For 10 crystals of space group Imm2 that contain selenium, the band gaps were computed with r2SCAN using GPAW 26.7.0, and the results are collected in the following table. The crystal structures used here had previously been relaxed with PBEsol. The mean atomic mass listed for each crystal is fixed by its formula rather than computed.

```
crystal      mean atomic mass (u)  band gap (eV)
Hg2SnTeSe2                  134.2          0.000
SnPb2TeSe2                  136.4          0.176
Sc2GeTe2Se2                  82.2          0.557
MnZnCdSe3                    78.3          0.867
MnCd2Te2Se                  102.3          0.867
ZnCd2Se3                     87.9          1.235
Zn5Te2Se3                    81.9          1.407
Zn3TeSeS                     72.5          1.678
Zn5TeSeS3                    63.0          1.728
Mg3TeSeS                     51.9          2.572
```

The smallest band gap was calculated for Hg2SnTeSe2, 0.000 eV, whereas Mg3TeSeS reaches the largest band gap in the set, 2.572 eV. In general, the band gap is smaller where the mean atomic mass is higher. This does not hold for MnCd2Te2Se compared with Sc2GeTe2Se2. With a higher mean atomic mass, 102.3 u versus 82.2 u, MnCd2Te2Se nonetheless has a larger band gap, 0.867 eV versus 0.557 eV. The 3 crystals that contain sulfur have a mean band gap of 1.993 eV, against 0.730 eV for the rest.